**Calculated minimum direct gaps of crystals of space group P4/mmm**

The values below are calculated, not measured. They give the minimum direct gaps of 11 crystals of space group P4/mmm, from TASK runs in VASP. Before these calculations, all structures had been relaxed with r2SCAN. Note one point about the mean atomic mass. It is taken from the formula, not calculated. Not every crystal here may be possible to make. Calculations of this kind cannot tell, and some are known only on paper.

| crystal | minimum direct gap (eV) | mean atomic mass (u) |
|---|---|---|
| Ba2ZrHfO6 | 4.7 | 64.04 |
| HfSnPb2O6 | 4.0 | 80.76 |
| ZrSnPb2O6 | 3.9 | 72.03 |
| BaHfAl2O6 | 3.6 | 46.58 |
| BaZrAl2O6 | 3.0 | 37.85 |
| Sr2ZrTiO6 | 3.0 | 41.03 |
| Ca2ZrTiO6 | 2.8 | 31.52 |
| ZrTiPb2O6 | 2.6 | 64.95 |
| MgScNO | 1.7 | 24.82 |
| BaTiAl2O6 | 1.1 | 33.52 |
| BaAl2SnO6 | 0.4 | 40.60 |

Of all crystals here, Ba2ZrHfO6 has the largest minimum direct gap. Its value is 4.7 eV. The smallest minimum direct gap belongs to BaAl2SnO6, with 0.4 eV. Crystals with a higher mean atomic mass mostly have a larger minimum direct gap as well. There are exceptions. Ca2ZrTiO6 and BaAl2SnO6 are a counterexample. With 40.60 u against 31.52 u, BaAl2SnO6 has the higher mean atomic mass. But its minimum direct gap is smaller: 0.4 eV, against 2.8 eV for Ca2ZrTiO6.